## Elastic constant C13 and elastic constant C11 for a set of crystals that contain chromium

The values in the table below are the elastic constant C13 and elastic constant C11 of 16 crystals that contain chromium, calculated with MACE-MPA-0 using MACE.

| crystal | C13 (GPa) | C11 (GPa) |
|---|---|---|
| NbCrSiC (P4/mmm) | 5.3 | 320.97 |
| Nb4CrN5 (P-6m2) | 178.1 | 532.26 |
| Nb2CrCN2 (P-3m1) | 167.5 | 418.99 |
| Nb3CrMoN5 (P3m1) | 197.7 | 562.22 |
| KLaCr2O6 (P4/mmm) | 101.0 | 214.58 |
| CrSbO3 (R32) | 115.0 | 190.74 |
| Cr2Fe2C (P4/mmm) | 87.3 | 358.02 |
| NbCr3N4 (P4/mmm) | 70.5 | 271.24 |
| ZrTi3CrN5 (I4mm) | 126.7 | 423.05 |
| Y2MnCrO6 (P-6m2) | 126.0 | 225.05 |
| CrAuSe2 (P-3m1) | 80.2 | 103.44 |
| Hf3Cr2Al3 (P6_3/mcm) | 63.5 | 204.97 |
| CrAuTe2 (P-3m1) | 53.5 | 90.08 |
| TiNbCr2N2 (P4mm) | 115.8 | 440.29 |
| HfCrC2 (R-3m) | 192.9 | 425.34 |
| Cr3PO7 (R3m) | 124.2 | 155.70 |

No crystal in the table has an elastic constant C13 above that of Nb3CrMoN5, which is 197.7 GPa, or below that of NbCrSiC, which is 5.3 GPa. The elastic constant C11 and the elastic constant C13 broadly go together here, so that a higher elastic constant C11 usually comes with a higher elastic constant C13. Not every pair fits, though. NbCrSiC has an elastic constant C11 of 320.97 GPa and Cr3PO7 one of 155.70 GPa, so NbCrSiC is the one with the higher elastic constant C11, and still its elastic constant C13 of 5.3 GPa is lower than the 124.2 GPa of Cr3PO7. NbCr3N4 and CrSbO3 go against it too, since NbCr3N4 has the higher elastic constant C11 (271.24 GPa against 190.74 GPa) and yet its elastic constant C13 is lower than that of CrSbO3 (70.5 GPa against 115.0 GPa). The 6 crystals that contain nitrogen have a mean elastic constant C13 of 142.7 GPa, while the others average 94.9 GPa.